**Crystals that contain yttrium: elastic constant C13 and shear modulus**

Values of elastic constant C13 and shear modulus for 14 crystals that contain yttrium are given below. They were calculated with UPET at the PET-OMat-S+D3(BJ) level.

```
crystal            C13 (GPa)  shear modulus (GPa)
YAlGa2N4 (I-4)        134.55                 59.7
YScGa2N4 (I-4)        127.60                 43.3
YInN2 (I4_1/amd)      118.53                 96.9
YScIn2N4 (P4mm)       117.50                106.9
YSc2AlN4 (P4/mmm)     100.71                143.0
Y2GaN3 (R3)            97.58                 38.8
YAlN2 (P4/mmm)         93.00                142.1
Y2In3N5 (R-3m)         91.50                 88.9
Y2Sc2InN5 (R3m)        90.67                115.0
Y2Sc3N5 (R-3m)         87.49                139.0
YInN2 (R-3m)           87.40                 97.8
YScN2 (I4_1/amd)       86.14                135.0
YScN2 (P4/mmm)         80.19                138.1
YBiSe2S (R3m)          17.57                 17.4
```

No clear link between the elastic constant C13 and the shear modulus is seen here. YSc2AlN4 and YBiSe2S mark the two ends of the shear modulus range. The value is 143.0 GPa for YSc2AlN4 and 17.4 GPa for YBiSe2S. Mean shear modulus: 47.3 GPa for the 3 crystals that contain gallium, 110.9 GPa for the rest. YAlN2 and Y2In3N5 are close in elastic constant C13 (93.00 GPa, 91.50 GPa) but not in shear modulus (142.1 GPa, 88.9 GPa).